**Computed maximum shift of a host atom and outward shift of the neighbours for point defects in crystals that contain niobium**

The 10 point defects in crystals that contain niobium in the table were treated with LDA in the unnamed plane-wave code, and their maximum shift of a host atom and outward shift of the neighbours are given as calculated.

```
crystal     crystal structure                                                                    defect  max. shift of a host atom (Å)  mean outward shift of neighbours (Å)
TiTaNbC3                   Cm  Nb vacancy, +0.75% biaxial strain in the (10-10) plane, cell of 23 atoms                          0.060                                  0.04
Nb2CN                    R-3m                                               N vacancy, cell of 27 atoms                          0.067                                  0.03
Nb2PtIrMo4                 Pm                         Mo-on-Nb antisite (site 2 of 2), cell of 32 atoms                          0.070                                 -0.02
LiNbO2               P6_3/mmc                                               O vacancy, cell of 31 atoms                          0.072                                  0.03
Ti2NbVO8                   Cm                         Nb-on-Ti antisite (site 2 of 2), cell of 36 atoms                          0.126                                  0.01
NbN                   WC type                                              Nb vacancy, cell of 35 atoms                          0.158                                  0.11
Zr2NbMoN4                Pmm2                                              Mo vacancy, cell of 31 atoms                          0.191                                  0.15
Hf2TiNbO8                C2/m                                              Hf vacancy, cell of 35 atoms                          0.209                                  0.13
NbSiC2                 P6_3mc                Si-on-C antisite (next to 1 Nb and 3 Si), cell of 32 atoms                          0.653                                  0.30
BaTaNb2O6                Amm2                                              Nb vacancy, cell of 29 atoms                          2.179                                  0.91
```

Crystals with a larger maximum shift of a host atom tend to have a larger outward shift of the neighbours as well. One departure from this trend concerns the Nb-on-Ti antisite in Ti2NbVO8 and the Nb vacancy in TiTaNbC3. Although the maximum shift of a host atom of the Nb-on-Ti antisite in Ti2NbVO8 is larger (0.126 Å versus 0.060 Å), its outward shift of the neighbours is smaller (0.01 Å versus 0.04 Å). The smallest outward shift of the neighbours, -0.02 Å, belongs to the Mo-on-Nb antisite in Nb2PtIrMo4, and the largest, 0.91 Å, to the Nb vacancy in BaTaNb2O6.